Calculation record: Young's modulus, longitudinal speed of sound and elastic constant C11 of crystals of four elements

For 12 crystals of four elements, the Young's modulus, longitudinal speed of sound and elastic constant C11 were calculated with N12, using VASP 6.6.1, and are listed below.

| crystal | Young's modulus (GPa) | longitudinal speed of sound (km/s) | C11 (GPa) |
|---|---|---|---|
| Ca2InAgSe4 (I-42m) | 14 | 3.30 | 43 |
| LiAlCd2Se4 (I-42m) | 46 | 3.78 | 59 |
| Mg2InAgSe4 (I-42m) | 42 | 3.86 | 61 |
| AlAgSiS4 (I-4) | 53 | 4.66 | 63 |
| AlCd2AgSe4 (I-42m) | 48 | 3.77 | 68 |
| AlCd2AuSe4 (I-42m) | 46 | 3.58 | 71 |
| LiIn3P2Te2 (P-4m2) | 46 | 3.64 | 85 |
| In3AgP2Te2 (P-4m2) | 57 | 3.84 | 87 |
| In3AuP2Te2 (P-4m2) | 60 | 3.75 | 90 |
| Rb2KNb3O9 (P3m1) | 84 | 5.15 | 202 |
| BaSrTi2O6 (R3m) | 144 | 5.93 | 270 |
| Mg2ZnCdO4 (R-3m) | 204 | 6.73 | 278 |

The Young's modulus and the longitudinal speed of sound tend to rise together: where the Young's modulus is higher, the longitudinal speed of sound is mostly higher as well. In3AuP2Te2 and Mg2InAgSe4 depart from this tendency. The Young's modulus of In3AuP2Te2 is higher (60 GPa against 42 GPa), but its longitudinal speed of sound is lower (3.75 km/s against 3.86 km/s). The longitudinal speed of sound is highest for Mg2ZnCdO4, at 6.73 km/s, and lowest for Ca2InAgSe4, at 3.30 km/s. The 3 crystals that contain oxygen have a mean longitudinal speed of sound of 5.94 km/s, the others a mean of 3.80 km/s.